The table below lists the mean nearest-neighbour distance and band gap of 13 crystals of space group R-3, which I calculated with vdW-DF-cx in SIESTA.

```
crystal    mean nearest-neighbour distance (Å)  band gap (eV)
La2ScAlO6                                 2.03           4.31
LiNbO3                                    1.94           3.84
MgTiO3                                    1.91           3.62
BaTiO3                                    2.06           3.52
LiSbO3                                    2.04           2.38
TaPb2BiO6                                 2.15           1.90
LiW6Se8                                   2.57           0.00
TlMo6S8                                   2.44           0.00
SbTe3H                                    2.42           0.00
LiPtF6                                    1.93           0.00
TlMo6Te8                                  2.76           0.00
PTe3H                                     2.38           0.00
AsTe3H                                    2.39           0.00
```

Of all entries, TlMo6Te8 shows the largest mean nearest-neighbour distance (2.76 Å), while MgTiO3 shows the smallest mean nearest-neighbour distance (1.91 Å). Band gap and mean nearest-neighbour distance broadly move in opposite directions. Most crystals with a larger band gap have a smaller mean nearest-neighbour distance.

I find that BaTiO3 and LiPtF6 break the tendency. BaTiO3 has the larger band gap (3.52 eV to 0.00 eV), while its mean nearest-neighbour distance, 2.06 Å, is larger than that of LiPtF6, 1.93 Å. The series PTe3H 2.38 Å, AsTe3H 2.39 Å, SbTe3H 2.42 Å changes one element down a group of the periodic table, and each step raises the mean nearest-neighbour distance.